For 12 crystals that contain lithium, the band gap and bulk modulus below were calculated with PBEsol in Quantum ESPRESSO. The mean atomic mass needs no calculation of the crystal. The formula gives it.

```
crystal               band gap (eV)  bulk modulus (GPa)  mean atomic mass (u)
Li3VO4 (I-42m)                  4.1                  69                 16.97
NaLi3S2 (Pn-3m)                 3.3                  38                 17.99
NaLi3H4 (Pm-3m)                 3.3                  33                  5.98
Li3NbO8 (I-42m)                 2.5                  55                 20.14
Li8Se3O (Pm-3m)                 2.3                  41                 25.70
LiNbO3 (P4/mbm)                 1.8                 153                 29.57
Li2ZnCdAs2 (P-4m2)              0.2                  57                 56.92
LiInC (half-Heusler)            0.2                 101                 44.59
NaLi7 (Im-3m)                   0.0                  12                  8.95
LiSc (CsCl type)                0.0                  38                 25.95
LiMg7 (Im-3m)                   0.0                  34                 22.13
LiZnCu2 (Heusler)               0.0                 103                 49.85
```

The highest bulk modulus belongs to LiNbO3, at 153 GPa, and the lowest bulk modulus to NaLi7, at 12 GPa. Crystals with a higher bulk modulus mostly have a higher mean atomic mass. An exception: Li3VO4 has a higher bulk modulus than LiSc (69 GPa against 38 GPa), and still its mean atomic mass of 16.97 u is lower than that of LiSc, 25.95 u. Averaged over the 3 crystals that contain sodium, the bulk modulus is 28 GPa, against 72 GPa for the others.